**Band gaps for a set of crystals that contain phosphorus**

For 9 crystals that contain phosphorus, the band gaps were calculated with PBEsol using SIESTA 5.4.2, and the results are collected in the table below. Whereas the other quantities were calculated, the mean atomic mass is fixed by the chemical formula.

| crystal | structure | band gap (eV) | mean atomic mass (u) |
|---|---|---|---|
| AlBP2 | Pmc2_1 | 0.3 | 25 |
| K5Ca2P3 | I4/mmm | 0.6 | 37 |
| AlGa4P5 | R3m | 1.5 | 46 |
| Al4Sb2AsP | Cm | 0.8 | 57 |
| CdP2 | Pna2_1 | 1.4 | 58 |
| TaNb2P3 | Imm2 | 0.0 | 77 |
| CaPbP | P-6m2 | 0.0 | 93 |
| HfMoP | P-62m | 0.0 | 102 |
| WP | I4_1md | 0.0 | 107 |

- A mean band gap of 0.9 eV is found for the 3 crystals that contain aluminium, compared with 0.3 eV for the rest of the table.
- As a general tendency, rather than a rule, the crystals with a larger band gap are those with a lower mean atomic mass.
- The tendency does not hold for CdP2 and AlBP2. The band gap is 1.4 eV for CdP2 and 0.3 eV for AlBP2, but the mean atomic mass of CdP2, 58 u, is higher than the 25 u of AlBP2.